For 10 films with (010) faces, the table gives mean nearest-neighbour distance, electron affinity and ionisation energy. The values come from PBEsol calculations that I run in VASP 6.6.1.

```json
[
  {"crystal": "Ge2SnN4(010)", "crystal structure": "P2_1/m", "film": "8.0 Å", "mean nearest-neighbour distance (Å)": 1.8381, "electron affinity (eV)": 5.6, "ionisation energy (eV)": 5.8},
  {"crystal": "Li2ScBiS4(010)", "crystal structure": "C2/m", "film": "3.8 Å", "mean nearest-neighbour distance (Å)": 2.4011, "electron affinity (eV)": 2.9, "ionisation energy (eV)": 5.7},
  {"crystal": "ZrHfO4(010)", "crystal structure": "P2_1/m", "film": "5.2 Å", "mean nearest-neighbour distance (Å)": 2.0056, "electron affinity (eV)": 2.4, "ionisation energy (eV)": 5.4},
  {"crystal": "Al2GaInN4(010)", "crystal structure": "Cm", "film": "4.8 Å", "mean nearest-neighbour distance (Å)": 1.8753, "electron affinity (eV)": 4.3, "ionisation energy (eV)": 5.3},
  {"crystal": "GaIn3As2P2(010)", "crystal structure": "Cm", "film": "4.2 Å", "mean nearest-neighbour distance (Å)": 2.4333, "electron affinity (eV)": 3.7, "ionisation energy (eV)": 5.3},
  {"crystal": "Al4SbAs3(010)", "crystal structure": "Cm", "film": "8.2 Å", "mean nearest-neighbour distance (Å)": 2.4683, "electron affinity (eV)": 4.3, "ionisation energy (eV)": 5.2},
  {"crystal": "ZnCdHgTe3(010)", "crystal structure": "Imm2", "film": "4.5 Å", "mean nearest-neighbour distance (Å)": 2.6620, "electron affinity (eV)": 3.6, "ionisation energy (eV)": 5.2},
  {"crystal": "In2SbAs(010)", "crystal structure": "Cm", "film": "13.4 Å", "mean nearest-neighbour distance (Å)": 2.6764, "electron affinity (eV)": 4.2, "ionisation energy (eV)": 4.7},
  {"crystal": "Ge2BiSbTe5(010)", "crystal structure": "Cm", "film": "6.0 Å", "mean nearest-neighbour distance (Å)": 2.7831, "electron affinity (eV)": 3.9, "ionisation energy (eV)": 4.5},
  {"crystal": "SnPb2TeSe2(010)", "crystal structure": "Imm2", "film": "6.2 Å", "mean nearest-neighbour distance (Å)": 2.8321, "electron affinity (eV)": 3.3, "ionisation energy (eV)": 4.2}
]
```

SnPb2TeSe2(010) has the largest mean nearest-neighbour distance in the table, 2.8321 Å, and Ge2SnN4(010) the smallest, 1.8381 Å. As a rule, though not a strict one, a crystal with a higher ionisation energy has a smaller mean nearest-neighbour distance. Compare Li2ScBiS4(010) with Al2GaInN4(010). The ionisation energy is 5.7 eV for Li2ScBiS4(010) and 5.3 eV for Al2GaInN4(010). The mean nearest-neighbour distance is 2.4011 Å and 1.8753 Å. So Li2ScBiS4(010) has the higher ionisation energy and yet the larger mean nearest-neighbour distance.